Minimum direct gaps of crystals of space group P3m1 that contain sulfur

The table lists minimum direct gaps for 19 crystals of space group P3m1 that contain sulfur, calculated with PBE in FLEUR. These calculations start from structures relaxed with PBE+D3(BJ). Atomic masses were taken from the formulas. They are not calculation output.

```
crystal,mean atomic mass (u),minimum direct gap (eV)
TiSnSeS3,57,0.294
CeSO,63,0.399
ZrHf2Se5S,97,0.873
ZrSnSe3S,80,0.883
Mo4Se7S,81,0.993
Zr3SeS5,57,0.996
ZrSn4Se2S8,65,1.012
Sn2SeS3,69,1.051
W2Mo2Se5S3,88,1.092
Mo2Se3S,77,1.196
Sn3SeS5,66,1.197
ZrSeS,67,1.210
Al4TeSeS2,47,1.220
ZrSnSeS3,64,1.278
Mo2SeS3,61,1.316
WMoTe2S2,100,1.351
SiSeS,46,1.450
HfSeS,97,1.565
Al4Se3S,47,2.236
```

Minimum direct gap ranges from 0.294 eV for TiSnSeS3 to 2.236 eV for Al4Se3S. No clear link between minimum direct gap and mean atomic mass appears in these data.